### Calculated maximum atomic spin moment and maximum gap near the Fermi level of point defects in crystals that contain oxygen

Here we have 8 point defects in crystals that contain oxygen. For each one the table gives the maximum atomic spin moment and maximum gap near the Fermi level. These are calculated values, from WC runs in Quantum ESPRESSO. Before these calculations, each structure was relaxed with r2SCAN.

```
crystal,crystal structure,defect,max. spin moment of an atom (μB),max. gap near the Fermi level (eV)
LaAlO3,R-3c,25% Ru,0.547,1.8
Zr3SiO8,P-43m,"Zr vacancy, cell of 47 atoms",0.530,3.2
LiGaO2,R-3m,"N-doped, cell of 28 atoms",0.529,2.7
BaSrTi2O6,P4mm,8.33% N,0.476,1.2
MgGeO3,R-3,"Au-doped, cell of 40 atoms",0.430,1.6
ZnSnO3,R32,"Sn vacancy, cell of 39 atoms",0.347,1.2
WPbO4,P2_13,"Bi-doped, cell of 24 atoms",0.238,1.8
MgAl2Ga2CdO8,Imm2,"Mg-on-Al antisite, cell of 28 atoms",0.133,2.8
```

Now compare maximum gap near the Fermi level and maximum atomic spin moment. In this table there is no clear relation between them. For LaAlO3 with 25% Ru the maximum atomic spin moment is 0.547 μB. No crystal in the table goes above that. For the Mg-on-Al antisite in MgAl2Ga2CdO8 it is 0.133 μB, and none goes below.